# Crystals that contain phosphorus: bulk modulus, formation energy and Debye temperature

Listed below are bulk modulus, formation energy and Debye temperature of 10 crystals that contain phosphorus. Every value was calculated with MACE-MPA-0 using MACE 0.3.16.

```
crystal,bulk modulus (GPa),formation energy (eV/atom),elastic Debye temperature (K)
Zr5Bi3P (P6_3/mcm),104.58,-0.657,312
Cu4SiP10 (R3m),76.16,-0.098,392
Al2In2BiP3 (Pm),59.89,-0.172,229
Al8In2SbAs4P5 (Cm),78.86,-0.439,361
Al3In2As2P3 (Cm),77.52,-0.422,345
Al5SbAs2P2 (I-4m2),80.67,-0.446,385
Al3Sb3As4P2 (Cm),53.74,-0.128,247
Nb2AsP (Cc),196.83,-0.815,486
Y2Mg3P4 (P-43m),60.42,-0.706,272
MgIn2SbP (P6_3mc),44.25,-0.173,190
```

Looking at the Debye temperature alone, the range runs from 190 K for MgIn2SbP to 486 K for Nb2AsP. In most cases, the Debye temperature is higher where the bulk modulus is higher. Zr5Bi3P runs against this: its bulk modulus is higher than that of Cu4SiP10 (104.58 GPa against 76.16 GPa), yet its Debye temperature, 312 K, is lower than the 392 K of Cu4SiP10. Taking the 5 crystals that contain arsenic as one group, their mean Debye temperature is 365 K, against 279 K for the rest.